Calculated values of ionisation energy and minimum direct gap: films that contain indium

This entry collects ionisation energy and minimum direct gap for 11 films that contain indium. The values come from revPBE+D3(BJ) calculations carried out in CP2K. These calculations start from structures that had already been relaxed with PBE.

| crystal | crystal structure | film | ionisation energy (eV) | minimum direct gap (eV) |
|---|---|---|---|---|
| GaInCu2O4(11-20) | P-3m1 | 8.0 Å | 4.51 | 0.18 |
| InN(11-20) | wurtzite | 5.3 Å | 5.07 | 0.42 |
| GaIn4Sb3As2(11-20) | R3m | 9.0 Å | 4.65 | 0.72 |
| GaInAsN(11-20) | P3m1 | 5.6 Å | 4.69 | 0.73 |
| InAlN2(11-20) | P3m1 | 5.0 Å | 5.03 | 0.74 |
| InBP2(11-20) | R3m | 7.4 Å | 4.92 | 0.83 |
| InAs(110) | zinc blende | 6.5 Å | 4.86 | 0.91 |
| AlGaInP3(010) | Cm | 6.0 Å | 5.50 | 0.94 |
| In5AsP4(100) | I-4m2 | 8.5 Å | 5.07 | 1.13 |
| GaInO3(100) | C2/m | 12.9 Å | 6.62 | 1.72 |
| Al2GaIn2P5(11-20) | R3m | 8.0 Å | 5.57 | 1.75 |

Where the minimum direct gap is larger, the ionisation energy is usually higher too, although the relation is not strict. The tendency does not hold for InAs(110) and InN(11-20). Although InAs(110) has a larger minimum direct gap (0.91 eV, against 0.42 eV for InN(11-20)), its ionisation energy of 4.86 eV is lower than the 5.07 eV of InN(11-20). Of the crystals listed, GaInO3(100) has the highest ionisation energy (6.62 eV) and GaInCu2O4(11-20) the lowest (4.51 eV).